The table below lists the band gap and ionisation energy of 8 films that contain zinc, all of which were calculated with vdW-DF-cx in SIESTA 5.4.2. All calculations start from crystal structures that had been relaxed beforehand with PBEsol.

\begin{tabular}{lrrrr}
\hline
crystal & crystal structure & film & band gap (eV) & ionisation energy (eV) \\
\hline
Zn4CdSe5(100) & I-4m2 & 8.1 Å & 1.96 & 5.64 \\
MgZnSe2(10-10) & P6\_3mc & 3.5 Å & 2.86 & 5.99 \\
MgZn3O4(010) & Cm & 8.1 Å & 1.88 & 5.89 \\
MgZn2CdS4(11-20) & R3m & 9.8 Å & 2.53 & 5.92 \\
MgZnO2(010) & C2/m & 7.5 Å & 0.95 & 4.44 \\
ZnGeN2(010) & Pna2\_1 & 6.4 Å & 1.72 & 5.89 \\
Zn3Hg2SeS4(010) & Imm2 & 7.9 Å & 1.22 & 5.38 \\
NaZnAs(100) & P4/nmm & 8.2 Å & 0.41 & 3.43 \\
\hline
\end{tabular}

The ionisation energy of MgZnSe2(10-10), 5.99 eV, is the highest in the set, whereas that of NaZnAs(100), 3.43 eV, is the lowest. As a rule, though not without exceptions, the crystals with a larger band gap are also those with a higher ionisation energy. Not all crystals follow the trend, as Zn4CdSe5(100) and ZnGeN2(010) show. The band gap is larger for Zn4CdSe5(100) (1.96 eV versus 1.72 eV), but the ionisation energy of Zn4CdSe5(100), 5.64 eV, is lower than that of ZnGeN2(010), 5.89 eV.